### Calculated formation energy and Debye temperature of crystals that contain carbon

The table below lists the formation energy and Debye temperature of 10 crystals that contain carbon, all calculated with MACE-MPA-0 in MACE 0.3.16.

```
crystal,structure,formation energy (eV/atom),elastic Debye temperature (K)
Nb3WC2N2,Pm,-0.50,532
Si3GeC2,P2_1,0.14,585
Ta2WMoC4,Pmm2,-0.20,503
Ti4TaC5,I4/mmm,-0.86,839
TaVC2,P-3m1,-0.30,614
Al2Ga2CO4,Cc,-1.92,506
TiTaSiC,R3m,-0.61,380
ZrAl5C6,C2/m,0.29,547
AlWMoC,P3m1,-0.06,435
Ta2Nb4C3,C2/m,-0.56,432
```

Across this set, knowing the formation energy of a crystal says little about its Debye temperature. Among these crystals, ZrAl5C6 has the highest formation energy, at 0.29 eV/atom, while Al2Ga2CO4 has the lowest formation energy, at -1.92 eV/atom.

The calculations cover every crystal listed, but they don't show whether each one can be made, and some exist only on paper so far.